## Calculated density and mean nearest-neighbour distance of crystals of space group C2/m

This table gives density and mean nearest-neighbour distance for 14 crystals of space group C2/m. The values are not measured. They were calculated with PET-OMat-S, using UPET. Only the mean atomic mass does not come from the calculations. It is computed from the formula.

| crystal | density (g/cm³) | mean atomic mass (u) | mean nearest-neighbour distance (Å) |
|---|---|---|---|
| Sc2Si2O7 | 3.3 | 23.5 | 1.7241 |
| VO2 | 3.8 | 27.6 | 1.8411 |
| TiAl6Mo | 4.1 | 38.2 | 2.6899 |
| TiSn3Se4S4 | 4.7 | 70.7 | 2.5758 |
| CaTiMn4Si4 | 4.7 | 42.0 | 2.4353 |
| Zn2As2O7 | 4.7 | 35.7 | 1.7753 |
| Li4MnCo3O8 | 4.8 | 24.2 | 1.9762 |
| TaPO5 | 5.2 | 41.7 | 1.5984 |
| Ti2CrN3 | 5.6 | 31.6 | 2.0812 |
| Zr2HfTi3N6 | 7.4 | 49.0 | 2.1943 |
| Pb3SeS2 | 7.5 | 127.4 | 3.0096 |
| GaIn3N4 | 7.9 | 58.8 | 2.2181 |
| HfIrMo2O8 | 8.0 | 57.6 | 2.0256 |
| HfNb2CN2 | 9.7 | 67.4 | 2.2090 |

Pb3SeS2 has the largest mean nearest-neighbour distance, 3.0096 Å. TaPO5 has the smallest, 1.5984 Å. The table shows a tendency for the mean atomic mass to increase with the mean nearest-neighbour distance. Some crystals do not fit this tendency. The tendency does not hold for TiAl6Mo and HfIrMo2O8. For TiAl6Mo, the mean nearest-neighbour distance is 2.6899 Å and the mean atomic mass is 38.2 u. For HfIrMo2O8, they are 2.0256 Å and 57.6 u. So TiAl6Mo has the larger mean nearest-neighbour distance but the lower mean atomic mass. The tendency also fails for Li4MnCo3O8 and TaPO5. Li4MnCo3O8 has the larger mean nearest-neighbour distance of the two (1.9762 Å and 1.5984 Å), yet the mean atomic mass of Li4MnCo3O8, 24.2 u, is lower than the 41.7 u of TaPO5.